Computed values of electron affinity, band gap and ionisation energy for films that contain oxygen

The table lists the electron affinity, band gap and ionisation energy of 11 films that contain oxygen, as calculated with optB88-vdW in SIESTA. All crystal structures had first been relaxed with r2SCAN before the values were calculated.

```
crystal         crystal structure    film  electron affinity (eV)  band gap (eV)  ionisation energy (eV)
NbNiO4(001)                  P2/c   9.9 Å                    6.89           0.29                     7.2
Al4CO4(010)                Cmc2_1   8.6 Å                    5.21           0.48                     5.7
LaZnSbO(100)               P4/nmm   4.2 Å                    2.89           0.67                     3.6
Ba2MgSO6(110)               Fm-3m   8.2 Å                    3.63           1.14                     4.8
TaNO(001)                    C2/m  12.8 Å                    4.45           1.71                     6.2
MgZnO2(010)                Pmc2_1  11.2 Å                    3.18           1.89                     5.1
Sr2TiSnO6(100)             P4/mbm  11.3 Å                    3.87           2.31                     6.2
TaInO4(001)                  P2/c  10.4 Å                    4.09           2.66                     6.8
MgHf2O5(001)                 Cmcm   5.2 Å                    2.11           3.42                     5.5
Y2O3(0001)                  P-3m1  17.4 Å                    2.11           4.31                     6.4
YClO(100)                  P4/nmm   3.9 Å                    2.21           5.18                     7.4
```

Of all entries, the band gap is largest for YClO(100) (5.18 eV) and smallest for NbNiO4(001) (0.29 eV). Crystals with a larger electron affinity tend to have a smaller band gap. An exception is formed by TaInO4(001) and LaZnSbO(100): the electron affinity of TaInO4(001) (4.09 eV) is larger than that of LaZnSbO(100) (2.89 eV), yet its band gap (2.66 eV) is larger than that of LaZnSbO(100) (0.67 eV).